Density, density of states near the Fermi level and lattice parameter a of crystals of space group I-4m2 that contain nitrogen

For this table we took 7 crystals of space group I-4m2 that contain nitrogen and ran PBE calculations in SIESTA 5.4.2 to get their density, density of states near the Fermi level and lattice parameter a. The mean atomic mass in the table was not a calculated result. It followed directly from the formula.

| crystal | density (g/cm³) | DOS within 0.2 eV of the Fermi level (states/eV per atom) | mean atomic mass (u) | a (Å) |
|---|---|---|---|---|
| AlGa2Sb2N | 5.03 | 0.3 | 70.7 | 4.013 |
| Ga3AsN2 | 5.60 | 0.1 | 52.0 | 3.531 |
| Ti2Mo2CN | 6.78 | 0.8 | 52.3 | 4.247 |
| Zr2HfAlN4 | 8.07 | 0.2 | 55.5 | 4.521 |
| Zr2HfTiN4 | 8.35 | 0.4 | 58.1 | 4.526 |
| LaTaCd2N4 | 8.60 | 0.1 | 75.1 | 4.599 |
| Zr2HfNbN4 | 9.00 | 0.4 | 63.7 | 4.549 |

Between density of states near the Fermi level and mean atomic mass we found no clear relation in this table.

Whether each of these crystals can be made was not something these calculations could answer, and some of them exist only on paper.